Calculations with PBE0 in the unnamed plane-wave code gave band gaps for 13 crystals that contain sulfur, as tabulated below. The calculations used structures previously relaxed with r2SCAN. The mean atomic mass needs no calculation. It is fixed by the formula.

```
crystal     structure  mean atomic mass (u)  band gap (eV)
HgPbS2         I4/mcm                 118.0          1.059
GeBi2Te2S2      I-4m2                 115.7          0.564
Cd6Te3Se2S       P3m1                 103.9          1.585
MgCdHg3S5        Imm2                  89.9          1.978
MgPbS2         I4/mcm                  73.9          0.876
InAgS2           R-3m                  71.7          2.612
Ga2InAg3S6       C2/m                  64.2          2.614
AgGaS2           R-3m                  60.4          2.420
Rb2MnS2          Ibam                  58.0          3.515
MgZn2Se2S        P3m1                  57.5          3.456
Cu2S         P4_32_12                  53.1          2.423
ZrSO           P4/nmm                  46.4          2.363
K2MnS2           Ibam                  39.5          3.603
```

Band gap and mean atomic mass tend to move in opposite directions: where band gap is larger, mean atomic mass is usually lower. The tendency does not hold for Ga2InAg3S6 and ZrSO. With band gap values of 2.614 eV and 2.363 eV, the mean atomic mass of Ga2InAg3S6 is higher: 64.2 u against 46.4 u. At the top of the band gap range is K2MnS2 with 3.603 eV. At the bottom is GeBi2Te2S2 with 0.564 eV.

Calculations like these say nothing about whether every crystal here can be made, and some are known only on paper.